For 11 crystals of four elements, the bulk modulus, shear modulus, Debye temperature and density were calculated with PET-OMat-S+D3(BJ) in UPET. The values are given below.

```json
[
  {"crystal": "Al2InAs2N", "structure": "I-4m2", "bulk modulus (GPa)": 86.41, "shear modulus (GPa)": 34.44, "elastic Debye temperature (K)": 333.4, "density (g/cm³)": 4.8},
  {"crystal": "Sr2P2CCl2", "structure": "C2/m", "bulk modulus (GPa)": 33.33, "shear modulus (GPa)": 7.68, "elastic Debye temperature (K)": 184.8, "density (g/cm³)": 2.9},
  {"crystal": "YScInN3", "structure": "Cmcm", "bulk modulus (GPa)": 172.29, "shear modulus (GPa)": 110.84, "elastic Debye temperature (K)": 592.6, "density (g/cm³)": 6.3},
  {"crystal": "CsRbK2Se6", "structure": "Cm", "bulk modulus (GPa)": 16.89, "shear modulus (GPa)": 8.83, "elastic Debye temperature (K)": 155.6, "density (g/cm³)": 3.9},
  {"crystal": "Ga2In2Sb3As", "structure": "Cm", "bulk modulus (GPa)": 48.33, "shear modulus (GPa)": 24.03, "elastic Debye temperature (K)": 221.6, "density (g/cm³)": 5.6},
  {"crystal": "KLaBrN", "structure": "R3m", "bulk modulus (GPa)": 45.03, "shear modulus (GPa)": 20.83, "elastic Debye temperature (K)": 244.1, "density (g/cm³)": 4.5},
  {"crystal": "YAlGa2N4", "structure": "I-4", "bulk modulus (GPa)": 158.01, "shear modulus (GPa)": 59.73, "elastic Debye temperature (K)": 489.9, "density (g/cm³)": 5.1},
  {"crystal": "AlGa2AsP2", "structure": "Cm", "bulk modulus (GPa)": 78.29, "shear modulus (GPa)": 45.57, "elastic Debye temperature (K)": 404.9, "density (g/cm³)": 4.0},
  {"crystal": "ScGaInN3", "structure": "P3m1", "bulk modulus (GPa)": 193.45, "shear modulus (GPa)": 95.77, "elastic Debye temperature (K)": 560.4, "density (g/cm³)": 6.7},
  {"crystal": "RbIn2AgBr8", "structure": "P-1", "bulk modulus (GPa)": 22.59, "shear modulus (GPa)": 8.74, "elastic Debye temperature (K)": 144.2, "density (g/cm³)": 4.8},
  {"crystal": "Cd4TeSe2S", "structure": "P-42m", "bulk modulus (GPa)": 48.27, "shear modulus (GPa)": 13.17, "elastic Debye temperature (K)": 169.5, "density (g/cm³)": 5.5}
]
```

The bulk modulus and the density tend to increase together. Against the tendency, the density of Al2InAs2N is lower than that of Cd4TeSe2S (4.8 g/cm³ against 5.5 g/cm³), although Al2InAs2N has the higher bulk modulus (86.41 GPa against 48.27 GPa). The density ranges from 2.9 g/cm³ for Sr2P2CCl2 to 6.7 g/cm³ for ScGaInN3. The 5 crystals that contain indium have a mean density of 5.6 g/cm³, the others one of 4.3 g/cm³.